Calculated values only: band gaps of 8 crystals of space group Imm2 that contain phosphorus, obtained with VASP at the revTPSS level. The crystal structures were relaxed beforehand with PBEsol. No calculation lies behind the mean atomic mass. It is fixed by the composition in the formula.

```
crystal	mean atomic mass (u)	band gap (eV)
TaNbP2	83.95	0.000
In3Sb2P	103.16	0.000
In3AsPN	77.39	0.000
Ga2InAsP2	65.19	0.899
Sn2Pb4P2O13	63.63	0.915
AlIn2P3	58.26	1.519
AlGa2P3	43.23	1.559
P3N5	20.37	2.771
```

Broadly, where the mean atomic mass is higher, the band gap is smaller. Not all of these crystals are known to be makeable. The calculations do not tell, and some exist only on paper.